This section turns to 13 point defects in crystals that contain oxygen, whose maximum gap near the Fermi level and maximum atomic spin moment were computed with RPBE as implemented in VASP 6.6.1 and are listed in the table that follows. The crystal structures used in these calculations had previously been relaxed with PBEsol.

```
crystal,crystal structure,defect,max. gap near the Fermi level (eV),max. spin moment of an atom (μB)
Ta3NbO10,Amm2,"Ta vacancy (site 1 of 3), cell of 27 atoms",1.25,0.96
Ba2HfTiO6,Pmm2,16.7% N,1.13,0.51
WO3,P4/nmm,"O interstitial, cell of 33 atoms",0.21,1.47
Li2TaNbO6,R3,"F interstitial, cell of 41 atoms",3.21,0.15
TaNbO5,Pmc2_1,"Ta vacancy, cell of 27 atoms",1.86,1.15
MgZn2O3,I-4m2,"Mg vacancy, −2.4% biaxial strain in the (001) plane, cell of 29 atoms",1.68,0.21
Na3SbO3,I-43m,"Li interstitial, cell of 29 atoms",2.37,0.03
GeO2,P4_12_12,"N-doped, cell of 24 atoms",1.84,0.59
GePbB2O6,R-3,"Zn-doped, cell of 40 atoms",3.39,0.14
NaAlSi2O6,C2/c,"Si vacancy, cell of 39 atoms",4.21,0.97
Al3InO6,R3,"In vacancy, cell of 39 atoms",3.77,0.42
ScGa2InO6,R3,"Hg-doped, cell of 40 atoms",2.31,0.14
ScAlO3,R3,"Ti-doped, cell of 40 atoms",3.78,0.76
```

Of all the crystals listed, the Si vacancy in NaAlSi2O6 shows the largest maximum gap near the Fermi level (4.21 eV), while the smallest maximum gap near the Fermi level belongs to the O interstitial in WO3 (0.21 eV). For the crystals considered here, knowing the maximum gap near the Fermi level says little about the maximum atomic spin moment, as no consistent relation between them can be seen. Taken as a group, the 3 crystals that contain aluminium show a mean maximum gap near the Fermi level of 3.92 eV, compared with 1.93 eV for the others.